Calculated electron affinity, ionisation energy and minimum direct gap of films with (110) faces

For 16 films with (110) faces, the table gives the electron affinity, ionisation energy and minimum direct gap, all calculated in GPAW at the PBEsol level.

```
crystal,crystal structure,film,electron affinity (eV),ionisation energy (eV),minimum direct gap (eV)
CdCN2(110),I-42d,6.9 Å,3.512,6.0,3.0
CdS(110),–,"10 Å, S at the surface",4.431,6.0,1.5
Cd2SeS(110),–,"9 Å, S at the surface",4.494,5.9,1.4
SrZnTe2(110),–,"9 Å, Zn at the surface",5.535,5.7,0.2
BP(110),zinc blende,14.4 Å,5.235,5.5,1.3
CuBS2(110),I-42d,7.0 Å,3.986,5.4,1.5
Sn3TeSe3S2(110),–,"8 Å, Te at the surface",4.998,5.4,0.4
CuInS2(110),I-42d,5.8 Å,4.361,5.2,0.9
In2AsP(110),I-42d,6.3 Å,4.637,5.1,0.8
MgO(110),rock salt,17.9 Å,2.472,4.7,2.2
Mg2CdO3(110),I4/mmm,4.4 Å,3.240,4.6,2.2
Sn(110),diamond,"6.9 Å, H-capped",3.814,4.6,1.0
Na4H3F(110),P4/mmm,9.5 Å,0.834,4.3,3.5
SrCaSbI(110),P4/mmm,16.5 Å,3.239,3.5,0.2
KH(110),rock salt,15.9 Å,0.823,3.4,2.9
C(110),diamond,"22.7 Å, H-capped",0.956,2.9,2.0
```

Crystals with a higher ionisation energy tend to have a larger electron affinity as well. CdCN2(110) and In2AsP(110) go against the trend. With 6.0 eV against 5.1 eV, CdCN2(110) has the higher ionisation energy, yet its electron affinity of 3.512 eV is smaller than the 4.637 eV of In2AsP(110). The mean ionisation energy is 5.6 eV across the 5 crystals that contain sulfur, compared with 4.6 eV across the others.